So we have 6 crystals that contain sulfur. For each, the table shows the longitudinal speed of sound, basal-plane lattice thermal conductivity at 300 K and shear modulus, calculated with PET-OMat-S. The code was UPET.

| crystal | structure | longitudinal speed of sound (km/s) | basal-plane lattice thermal conductivity at 300 K (W/(m K)) | shear modulus (GPa) |
|---|---|---|---|---|
| CdHgS2 | P3m1 | 3.53 | 2.61 | 16 |
| NaInS2 | R-3m | 4.62 | 2.43 | 27 |
| Zn5HgSe2S4 | P3m1 | 4.38 | 3.36 | 27 |
| MgZn5Se2S4 | P3m1 | 4.93 | 11.47 | 28 |
| Li6SeS2 | I4/mmm | 6.06 | 7.08 | 29 |
| Zn2BeSeS2 | P3m1 | 5.33 | 8.28 | 35 |

Now compare the shear modulus with the longitudinal speed of sound. A higher shear modulus mostly comes with a higher longitudinal speed of sound. The trend isn't perfect. Compare Zn2BeSeS2 with Li6SeS2. Shear modulus: 35 GPa and 29 GPa. Longitudinal speed of sound: 5.33 km/s and 6.06 km/s. So Zn2BeSeS2 has the higher shear modulus, but its longitudinal speed of sound is lower. Which crystal has the highest shear modulus? That's Zn2BeSeS2, at 35 GPa. The lowest belongs to CdHgS2, at 16 GPa.